**Films with (010) faces: computed surface energy and mean nearest-neighbour distance**

Listed below are the surface energy and mean nearest-neighbour distance of 7 films with (010) faces. The values were calculated with LAMMPS at the EAM level.

| crystal | crystal structure | film | surface energy (J/m²) | mean nearest-neighbour distance (Å) |
|---|---|---|---|---|
| W5Mo(010) | Cmmm | 13.5 Å | 2.62 | 2.727 |
| WMo2(010) | Fmmm | 4.4 Å | 2.30 | 2.689 |
| Fe2CoNi(010) | Cm | 3.8 Å | 1.95 | 2.442 |
| TiW(010) | Cmmm | 6.8 Å | 1.93 | 2.755 |
| AgW2(010) | Fmmm | 8.9 Å | 1.85 | 2.734 |
| TiMo(010) | Cmmm | 6.9 Å | 1.76 | 2.753 |
| TiAl2(010) | Cmmm | 6.1 Å | 1.09 | 2.785 |

A broad inverse correlation between surface energy and mean nearest-neighbour distance is observed, with a higher surface energy mostly going together with a smaller mean nearest-neighbour distance. This tendency is not followed by W5Mo(010) and Fe2CoNi(010). Although the surface energy of W5Mo(010) is higher (2.62 J/m² against 1.95 J/m²), its mean nearest-neighbour distance of 2.727 Å is larger than the 2.442 Å of Fe2CoNi(010).